The table gives calculated density, formation energy and volume per atom for 12 crystals that contain gallium. The calculations were done in ABINIT 10.8.3 at the PBEsol level.

| crystal | structure | density (g/cm³) | formation energy (eV/atom) | volume per atom (Å³) |
|---|---|---|---|---|
| AlGaAu | half-Heusler | 8.930 | −0.35 | 18.20 |
| GaNi5As | P4/mmm | 8.808 | −0.32 | 11.80 |
| GaBiAsP | Pmm2 | 5.883 | 0.10 | 27.14 |
| GaInB2N4 | P3m1 | 5.777 | −0.25 | 9.42 |
| Ga4SbAs3 | I-42m | 5.394 | −0.25 | 24.06 |
| Ga6SbAs4P | P3m1 | 5.198 | −0.26 | 23.18 |
| GaSb2AsP2 | I-4m2 | 4.879 | 0.15 | 25.53 |
| Ga5Sb2P3 | R3m | 4.869 | −0.22 | 23.37 |
| LiGaGe | half-Heusler | 4.725 | −0.29 | 17.49 |
| Al2GaSb3 | P3m1 | 4.670 | −0.12 | 28.98 |
| Al2Ga2SbAs3 | P3m1 | 4.624 | −0.28 | 24.24 |
| GaAlAs2 | I-42d | 4.495 | −0.37 | 22.77 |

Most of the time, the crystals whose volume per atom is larger are also the ones whose formation energy is higher. GaAlAs2 and GaInB2N4 depart from this pattern. The volume per atom is larger for GaAlAs2 (22.77 Å³) than for GaInB2N4 (9.42 Å³), yet the formation energy of GaAlAs2, at −0.37 eV/atom, is lower than the −0.25 eV/atom found for GaInB2N4. The 4 crystals that contain phosphorus have a mean formation energy of −0.06 eV/atom, compared with −0.28 eV/atom for the others. The highest formation energy we found belongs to GaSb2AsP2, at 0.15 eV/atom. The lowest belongs to GaAlAs2, at −0.37 eV/atom.